# Calculated mean nearest-neighbour distance and density of crystals that contain silicon

The mean nearest-neighbour distance and density in this table belong to 14 crystals that contain silicon and result from calculations with PET-OMAD-S+D3(BJ) in UPET. The mean atomic mass is not a result of the calculations. It follows directly from the formula.

| crystal | mean nearest-neighbour distance (Å) | density (g/cm³) | mean atomic mass (u) |
|---|---|---|---|
| CdSiBi2 (I-42d) | 2.704 | 7.3 | 139.6 |
| Zn2SiGeAs4 (I-4) | 2.374 | 5.2 | 66.4 |
| SiSeS (Pc) | 2.183 | 3.5 | 46.4 |
| HfSi2C3 (P6_3mc) | 1.921 | 6.3 | 45.1 |
| Si5PbC6 (P3m1) | 1.896 | 5.1 | 35.0 |
| Si7GeC8 (Pm) | 1.878 | 3.7 | 22.8 |
| SnSiO4 (Pmn2_1) | 1.852 | 5.9 | 35.1 |
| Zn2SiSnN4 (Pc) | 1.849 | 6.0 | 41.7 |
| MgZnSi2N4 (P2_1) | 1.811 | 4.1 | 25.2 |
| Si3Ge3N8 (P-6) | 1.759 | 4.4 | 29.6 |
| Si2N2O (Cmc2_1) | 1.667 | 2.8 | 20.0 |
| TiSiO4 (Imm2) | 1.665 | 1.9 | 23.3 |
| TiSi2O6 (C222) | 1.639 | 2.4 | 22.2 |
| SiO2 (C2/c) | 1.614 | 2.4 | 20.0 |

In general, a higher density goes with a higher mean atomic mass in this table. Compare Si5PbC6 and SiSeS: the density is 5.1 g/cm³ for Si5PbC6 and 3.5 g/cm³ for SiSeS, while the mean atomic mass is 35.0 u and 46.4 u. So Si5PbC6 has the higher density but a lower mean atomic mass.

The volume per atom decides the comparison here. It reaches 21.90 Å³ in SiSeS but only 11.28 Å³ in Si5PbC6, so SiSeS ends up less dense even with its heavier atoms. The trend also fails for Si2N2O and TiSiO4. Here Si2N2O reaches a higher density than TiSiO4 does (2.8 g/cm³ and 1.9 g/cm³), while the mean atomic mass of Si2N2O is lower than that of TiSiO4 (20.0 u and 23.3 u). The larger volume per atom of TiSiO4 explains why it is less dense than Si2N2O despite its heavier atoms. Each atom of TiSiO4 occupies 20.58 Å³, compared with 11.76 Å³ in Si2N2O. Of all entries, CdSiBi2 shows the highest density (7.3 g/cm³) and TiSiO4 the lowest (1.9 g/cm³). Split the table into the 5 crystals that contain oxygen and the rest. The mean density is 3.1 g/cm³ in the first group and 5.1 g/cm³ in the second. Whether all of these crystals can be made is a question these calculations do not answer. Some exist only on paper.